**Computed values of volumes per atom for crystals that contain molybdenum**

I used the unnamed code with r2SCAN to calculate the volumes per atom for 15 crystals that contain molybdenum. The table gives the values I obtained. The mean atomic mass follows from the formula of each crystal and was not obtained from the calculations.

```
crystal,structure,volume per atom (Å³),mean atomic mass (u)
Re3MoO12,P4/mmm,13.2,52.91
MoAs,Pnma,16.3,85.44
W3Mo,Cmcm,15.8,161.87
Pt2Mo,I4/mmm,15.5,162.04
PtIrWMo,Pmmm,15.0,166.77
ZrHfTi2MoN5,Cm,10.7,53.14
MoC2,P6_222,8.8,39.99
NbMoSi4,Cmmm,14.0,50.20
TiNbMo2,Imm2,16.3,83.17
RhIrMo6,Pm-3,15.3,108.85
ZrTiMo2N4,P4mm,10.4,48.38
MoO3,ReO3 type,13.6,35.99
NbMoN2,Pnnm,10.4,54.22
TiAlMo2C2,P6_3/mmc,12.1,48.46
RuMo,R-3m,14.6,98.51
```

When I compared the volume per atom with the mean atomic mass, a larger volume per atom was most of the time linked to a higher mean atomic mass. For MoAs and PtIrWMo, the relation is reversed. The volume per atom of MoAs is larger (16.3 Å³ against 15.0 Å³), but its mean atomic mass is lower (85.44 u against 166.77 u). The 3 crystals that contain nitrogen have a mean volume per atom of 10.5 Å³, while the others have a mean of 14.2 Å³.